### Point defects in crystals that contain nitrogen compared by substitution energy, distance to the site's neighbours, change in volume per atom and density of states near the Fermi level

I calculated the substitution energy, distance to the site's neighbours, change in volume per atom and density of states near the Fermi level for 10 point defects in crystals that contain nitrogen with HSE06, using the unnamed plane-wave code, and put the results in the table below.

| crystal | crystal structure | defect | substitution energy (eV) | mean distance to neighbours (Å) | change in volume (%) | DOS within 0.4 eV of the Fermi level (states/eV per atom) |
|---|---|---|---|---|---|---|
| Hf8CN4 | R-3m | S-doped, cell of 26 atoms | 1.99 | 2.4086 | 2.887 | 0.355 |
| TiN | rock salt | Li-doped, cell of 32 atoms | 1.31 | 2.1177 | −0.702 | 0.315 |
| Y4TaN5 | I4 | As-doped, cell of 40 atoms | 3.08 | 2.6039 | 3.530 | 0.175 |
| HfN | rock salt | Zr-doped, cell of 54 atoms | −0.24 | 2.2942 | 0.107 | 0.247 |
| Ti2N | I4_1/amd | Mo-doped, cell of 30 atoms | 1.57 | 2.1013 | −0.243 | 0.330 |
| Hf5N4 | R-3m | O-doped, cell of 36 atoms | −0.83 | 2.3458 | 0.137 | 0.350 |
| NbN | WC type | As-doped, cell of 36 atoms | 5.71 | 2.3584 | 0.277 | 0.086 |
| In8As5N3 | I-4m2 | Sb-doped, cell of 32 atoms | 0.99 | 2.6967 | 1.598 | 0.154 |
| MoN | P6_3/mmc | Au-doped, cell of 32 atoms | 6.16 | 2.3470 | 2.097 | 0.308 |
| WN | WC type | Ni-doped, cell of 36 atoms | −1.80 | 2.2689 | −0.305 | 0.330 |

Going up in distance to the site's neighbours, the change in volume per atom mostly goes up as well: a larger distance to the site's neighbours tends to come with a larger change in volume per atom. Sb-doped In8As5N3 doesn't fit that tendency. Its distance to the site's neighbours is larger than that of S-doped Hf8CN4 (2.6967 Å against 2.4086 Å), yet its change in volume per atom is smaller (1.598 % against 2.887 %). At the top end for distance to the site's neighbours is Sb-doped In8As5N3 with 2.6967 Å. At the bottom is Mo-doped Ti2N with 2.1013 Å. Defect energies are for neutral defects, with atoms exchanged with the pure elements.